The table below lists density, mean nearest-neighbour distance, formation energy and density of states near the Fermi level for 15 crystals that contain selenium. All values were calculated with PBE+D3(BJ) in VASP.

```json
[
  {"crystal": "MoSnSe2S2", "structure": "P3m1", "density (g/cm³)": 5.8, "mean nearest-neighbour distance (Å)": 2.55, "formation energy (eV/atom)": -0.39, "DOS within 0.2 eV of the Fermi level (states/eV per atom)": 0.25},
  {"crystal": "Ta2Se", "structure": "P4/nmm", "density (g/cm³)": 13.4, "mean nearest-neighbour distance (Å)": 2.72, "formation energy (eV/atom)": -0.46, "DOS within 0.2 eV of the Fermi level (states/eV per atom)": 0.56},
  {"crystal": "ZrMoTe2Se2", "structure": "Cm", "density (g/cm³)": 6.9, "mean nearest-neighbour distance (Å)": 2.66, "formation energy (eV/atom)": -0.64, "DOS within 0.2 eV of the Fermi level (states/eV per atom)": 0.53},
  {"crystal": "CuSe2C2N2", "structure": "P-1", "density (g/cm³)": 3.5, "mean nearest-neighbour distance (Å)": 1.45, "formation energy (eV/atom)": 0.40, "DOS within 0.2 eV of the Fermi level (states/eV per atom)": 0.28},
  {"crystal": "PtSe2", "structure": "CdI2 type", "density (g/cm³)": 9.9, "mean nearest-neighbour distance (Å)": 2.53, "formation energy (eV/atom)": -0.38, "DOS within 0.2 eV of the Fermi level (states/eV per atom)": 0.24},
  {"crystal": "Pt3Te3Se2S", "structure": "P3m1", "density (g/cm³)": 10.0, "mean nearest-neighbour distance (Å)": 2.59, "formation energy (eV/atom)": -0.36, "DOS within 0.2 eV of the Fermi level (states/eV per atom)": 0.33},
  {"crystal": "TaSnSe2S2", "structure": "P-6m2", "density (g/cm³)": 6.7, "mean nearest-neighbour distance (Å)": 2.61, "formation energy (eV/atom)": -0.52, "DOS within 0.2 eV of the Fermi level (states/eV per atom)": 0.41},
  {"crystal": "Ga2Sb2Te5Se", "structure": "Cm", "density (g/cm³)": 6.5, "mean nearest-neighbour distance (Å)": 2.80, "formation energy (eV/atom)": -0.16, "DOS within 0.2 eV of the Fermi level (states/eV per atom)": 0.36},
  {"crystal": "TiTeSe", "structure": "P-3m1", "density (g/cm³)": 6.0, "mean nearest-neighbour distance (Å)": 2.62, "formation energy (eV/atom)": -0.79, "DOS within 0.2 eV of the Fermi level (states/eV per atom)": 0.48},
  {"crystal": "TaPtSe2S2", "structure": "C2/m", "density (g/cm³)": 8.2, "mean nearest-neighbour distance (Å)": 2.47, "formation energy (eV/atom)": -0.57, "DOS within 0.2 eV of the Fermi level (states/eV per atom)": 0.59},
  {"crystal": "MoSnSe2S2", "structure": "Cm", "density (g/cm³)": 5.8, "mean nearest-neighbour distance (Å)": 2.50, "formation energy (eV/atom)": -0.37, "DOS within 0.2 eV of the Fermi level (states/eV per atom)": 0.36},
  {"crystal": "Zr2TeSe2S", "structure": "P3m1", "density (g/cm³)": 5.6, "mean nearest-neighbour distance (Å)": 2.69, "formation energy (eV/atom)": -1.15, "DOS within 0.2 eV of the Fermi level (states/eV per atom)": 0.44},
  {"crystal": "TaSe2", "structure": "CdI2 type", "density (g/cm³)": 8.9, "mean nearest-neighbour distance (Å)": 2.60, "formation energy (eV/atom)": -0.79, "DOS within 0.2 eV of the Fermi level (states/eV per atom)": 0.48},
  {"crystal": "TiMoSe2O2", "structure": "P-6m2", "density (g/cm³)": 6.2, "mean nearest-neighbour distance (Å)": 2.32, "formation energy (eV/atom)": -1.19, "DOS within 0.2 eV of the Fermi level (states/eV per atom)": 0.62},
  {"crystal": "TaSbSe4", "structure": "Cm", "density (g/cm³)": 7.1, "mean nearest-neighbour distance (Å)": 2.61, "formation energy (eV/atom)": -0.38, "DOS within 0.2 eV of the Fermi level (states/eV per atom)": 0.34}
]
```

- Crystals with a higher formation energy mostly have a lower density of states near the Fermi level. It is a tendency, not a strict rule.
- Compare Ga2Sb2Te5Se with MoSnSe2S2 (P3m1). Ga2Sb2Te5Se has the higher formation energy of the two, -0.16 eV/atom against -0.39 eV/atom. Its density of states near the Fermi level is still higher, 0.36 states/eV per atom against 0.25 states/eV per atom.
- CuSe2C2N2 has the highest formation energy in the table, at 0.40 eV/atom. TiMoSe2O2 has the lowest, at -1.19 eV/atom.